For 7 crystals of space group Fd-3m that contain antimony we calculated the lattice parameter a, density and band gap with r2SCAN, using VASP. The results are collected in the table below. The mean atomic mass is listed for reference only. It is taken from the formula and was not calculated.

| crystal | mean atomic mass (u) | a (Å) | density (g/cm³) | band gap (eV) |
|---|---|---|---|---|
| Si3Sb4 | 81.6 | 11.37 | 5.162 | 0.00 |
| Pb2Sb2O7 | 70.0 | 10.72 | 8.310 | 0.00 |
| Os2Sb2O7 | 66.9 | 10.17 | 9.289 | 0.16 |
| Ti2Sb2O7 | 41.0 | 10.18 | 5.676 | 2.20 |
| Si2Sb2O7 | 37.4 | 9.72 | 5.955 | 2.33 |
| Sn2Sb2O7 | 53.9 | 10.52 | 6.767 | 2.39 |
| Hf2Sb2O7 | 64.8 | 10.54 | 8.091 | 2.57 |

Sorting by band gap and by mean atomic mass gives broadly opposite orders, since crystals with a larger band gap tend to have a lower mean atomic mass. Hf2Sb2O7 and Ti2Sb2O7 go against this tendency. The band gap of Hf2Sb2O7 (2.57 eV) is larger than that of Ti2Sb2O7 (2.20 eV), yet its mean atomic mass (64.8 u) is higher than the mean atomic mass of Ti2Sb2O7 (41.0 u).